Computed electron affinity, minimum direct gap and ionisation energy of sheets that contain indium

This data set holds 6 sheets that contain indium with their electron affinity, minimum direct gap and ionisation energy, all calculated with r2SCAN using VASP. The structures used here had first been relaxed with PBE+D3(BJ).

\begin{tabular}{lrrrr}
\hline
crystal & form & electron affinity (eV) & minimum direct gap (eV) & ionisation energy (eV) \\
\hline
InS & 2 layers & 4.5 & 1.898 & 6.39 \\
InSe & turned 180°, Se over a hollow & 4.5 & 1.428 & 5.88 \\
InAgI4 & 2 layers & 5.0 & 0.994 & 5.80 \\
MgIn2Se4 & single layer & 4.3 & 1.279 & 5.60 \\
In2Te5 & 2 layers & 4.1 & 1.267 & 5.17 \\
InTe & 3 layers & 4.2 & 1.179 & 5.11 \\
\hline
\end{tabular}

The minimum direct gap ranged from 0.994 eV for InAgI4 to 1.898 eV for InS. In most pairs of crystals, the one with the larger minimum direct gap also had the higher ionisation energy. Not every pair followed it. In2Te5 had a larger minimum direct gap than InAgI4 (1.267 eV against 0.994 eV), but an ionisation energy of 5.17 eV, which was lower than the 5.80 eV of InAgI4.